## Table of films with (001) faces with their computed ionisation energy, electron affinity and band gap

Each row is one of 8 films with (001) faces, and the columns give the ionisation energy, electron affinity and band gap. The numbers are calculated, using PBE as implemented in VASP.

| crystal | crystal structure | film | ionisation energy (eV) | electron affinity (eV) | band gap (eV) |
|---|---|---|---|---|---|
| MgO(001) | rock salt | 4.2 Å | 5.277 | 1.976 | 3.3 |
| MgGeO3(001) | C2/m | 5.7 Å | 6.571 | 4.922 | 1.6 |
| LuNbO4(001) | P2_1 | 16.0 Å | 3.835 | 1.305 | 2.5 |
| GeO2(001) | rutile | 5.8 Å | 8.066 | 5.831 | 2.2 |
| Si(001) | Ia-3 | 6.7 Å, H-capped | 4.393 | 3.654 | 0.7 |
| TiO2(001) | C2/m | 19.0 Å | 6.914 | 4.440 | 2.5 |
| KI(001) | – | 11 Å, K at the surface | 5.704 | 1.793 | 3.9 |
| Ag2Se(001) | P2_12_12_1 | 3.8 Å | 4.535 | 3.972 | 0.6 |

The electron affinity is largest for GeO2(001) (5.831 eV) and smallest for LuNbO4(001) (1.305 eV). Roughly speaking, the crystals that have the higher ionisation energy are also the ones with the larger electron affinity, though there are exceptions. Not every pair fits. For KI(001) the ionisation energy is 5.704 eV and for Si(001) it is 4.393 eV, so KI(001) is ahead there. Its electron affinity, however, is smaller: 1.793 eV for KI(001), 3.654 eV for Si(001).